Longitudinal speed of sound, Poisson's ratio and Debye temperature for a set of crystals of space group Pm-3m

Listed below are the calculated longitudinal speed of sound, Poisson's ratio and Debye temperature of 10 crystals of space group Pm-3m. The calculations were done with PBEsol in VASP.

| crystal | longitudinal speed of sound (km/s) | Poisson's ratio | elastic Debye temperature (K) |
|---|---|---|---|
| Ag4I3Br | 3.0 | 0.37 | 156 |
| CaZn3O4 | 6.7 | 0.29 | 554 |
| CdPb3Se4 | 3.4 | 0.29 | 207 |
| Ba3MgO4 | 5.0 | 0.28 | 345 |
| La3MgO | 4.3 | 0.26 | 271 |
| La4SbAs3 | 4.3 | 0.26 | 264 |
| La3AlC | 4.4 | 0.26 | 274 |
| Sr3MgSe4 | 4.4 | 0.24 | 282 |
| Ca4Te3S | 4.4 | 0.24 | 279 |
| Li4I3Cl | 3.4 | 0.23 | 231 |

In most cases, a higher Debye temperature goes together with a higher longitudinal speed of sound. The longitudinal speed of sound ranges from 3.0 km/s for Ag4I3Br to 6.7 km/s for CaZn3O4. If the table is split into the 3 crystals that contain oxygen and the others, the mean longitudinal speed of sound is 5.3 km/s for the first group and 3.9 km/s for the second.